Calculations with LDA in GPAW 26.7.0 supplied the ionisation energy and effective hole mass for the 8 sheets that contain sulfur listed here. Before these calculations, the structures were relaxed with a different method, rev-vdW-DF2.

```
crystal            form  ionisation energy (eV)  hole mass (mₑ)
Sc2Ge2S5   single layer                   6.288           1.391
Mo2SeS3        2 layers                   5.936           1.440
MoS2           2 layers                   5.735           1.153
Sn2SbS2I3  single layer                   5.452           2.804
GeS        single layer                   5.201           0.318
GeSnSeS        2 layers                   4.944           0.498
Ge2SeS     single layer                   4.923           0.300
Ge4TeSeS2  single layer                   4.754           0.412
```

As a rule, though not without exceptions, the ionisation energy rises with the effective hole mass. The tendency does not hold everywhere. For Sn2SbS2I3, the effective hole mass is 2.804 mₑ, above the 1.391 mₑ of Sc2Ge2S5, but the ionisation energy of Sn2SbS2I3, 5.452 eV, is lower than that of Sc2Ge2S5, 6.288 eV.